## Calculated bulk modulus and band gap of crystals that contain tantalum

This table shows the bulk modulus and band gap of 8 crystals that contain tantalum. None of the values is measured: all were calculated in the unnamed code with r2SCAN.

| crystal | bulk modulus (GPa) | band gap (eV) |
|---|---|---|
| TaN (P-6m2) | 360 | 0.00 |
| TaC (rock salt) | 339 | 0.00 |
| Ta2O5 (I4/mmm) | 152 | 2.15 |
| TaO2F (P4_2/mmc) | 199 | 2.57 |
| Sr2TaNO3 (Immm) | 147 | 1.07 |
| TaCo (Pm-3m) | 221 | 0.00 |
| Ta2H (C222) | 213 | 0.00 |
| TaCuN2 (R-3m) | 218 | 0.75 |

The band gap and the bulk modulus tend to move in opposite directions: where the band gap is larger, the bulk modulus is mostly lower. The tendency is not without exceptions. Compare TaO2F with Sr2TaNO3: the band gap of TaO2F, 2.57 eV, is larger than the 1.07 eV of Sr2TaNO3, and yet the bulk modulus of TaO2F, 199 GPa, is higher than that of Sr2TaNO3, 147 GPa.